The following table contains calculated values of the minimum direct gap and refractive index for 19 crystals of three elements. The calculations were carried out in Quantum ESPRESSO with PBE. All calculations were performed on structures previously relaxed with PBEsol. Unlike the other columns, the mean atomic mass was not calculated but derived from the formula.

| crystal | minimum direct gap (eV) | mean atomic mass (u) | long-wavelength refractive index |
|---|---|---|---|
| HfPtSi (half-Heusler) | 2.188 | 133.9 | 3.89 |
| Tl3IBr2 (P-6m2) | 1.733 | 150.0 | 2.33 |
| NbCu3Se4 (P-43m) | 1.810 | 74.9 | 2.79 |
| KTaO3 (cubic perovskite) | 2.847 | 53.6 | 2.31 |
| KZnF3 (cubic perovskite) | 5.623 | 32.3 | 1.54 |
| TiSiO4 (F-43m) | 4.368 | 23.3 | 1.61 |
| ZrHfO4 (Cmmm) | 3.714 | 55.6 | 2.19 |
| NaNO2 (Imm2) | 2.617 | 17.2 | 1.50 |
| Cs2BrF (Heusler) | 4.967 | 91.2 | 1.68 |
| Ca3PCl3 (Pm-3m) | 1.753 | 36.8 | 2.13 |
| YScN2 (P3m1) | 1.909 | 40.5 | 2.66 |
| CaTiO3 (cubic perovskite) | 2.427 | 27.2 | 2.48 |
| RbCdF3 (cubic perovskite) | 4.742 | 51.0 | 1.56 |
| CsCdCl3 (cubic perovskite) | 2.392 | 70.3 | 1.87 |
| AlAsO4 (I-4) | 4.507 | 27.7 | 1.56 |
| LiTaO3 (R3c) | 3.846 | 47.2 | 2.24 |
| NbCu3Te4 (P-43m) | 1.372 | 99.2 | 3.28 |
| Cs2IBr (Heusler) | 4.322 | 118.2 | 1.81 |
| TiPtSi (half-Heusler) | 1.759 | 90.3 | 4.23 |

TiPtSi is found to have the highest refractive index in the table (4.23), while NaNO2 has the lowest (1.50). As a rule, the crystals with the higher refractive index are those with the smaller minimum direct gap. HfPtSi and Tl3IBr2 run against this tendency. Although HfPtSi has the higher refractive index (3.89, compared with 2.33 for Tl3IBr2), its minimum direct gap of 2.188 eV is larger than the 1.733 eV of Tl3IBr2.